Here are 9 point defects in crystals that contain silicon. Their change in volume per atom, maximum gap near the Fermi level and distance to the site's neighbours were calculated with PBE in the unnamed plane-wave code.

```
crystal	crystal structure	defect	change in volume (%)	max. gap near the Fermi level (eV)	mean distance to neighbours (Å)
SiGeO4	P2_1/c	16.7% Sb	5.8	1.64	2.041
Mg2SiSnO6	R3	Sb-doped, cell of 40 atoms	5.0	2.36	2.126
SiO2	C2	Al-doped, cell of 24 atoms	3.2	5.46	1.756
SiGe	P2_1	Sb-doped, cell of 32 atoms	2.0	0.47	2.643
Si5GeN8	Pm	O-doped, cell of 28 atoms	2.0	2.41	1.868
VCoSi	half-Heusler	Fe-doped, cell of 48 atoms	0.1	0.46	2.338
ZrHfSi2O8	I-4m2	Nb-doped, cell of 48 atoms	-0.2	3.21	2.188
SiC	P3m1	2.86% P	-0.4	1.68	1.831
RuSi	P2_13	12.5% Fe	-1.9	0.21	2.662
```

Where the maximum gap near the Fermi level is larger, the distance to the site's neighbours is mostly smaller. Nb-doped ZrHfSi2O8 breaks the pattern relative to SiC with 2.86% P, with a larger maximum gap near the Fermi level (3.21 eV vs 1.68 eV) but a larger distance to the site's neighbours (2.188 Å vs 1.831 Å).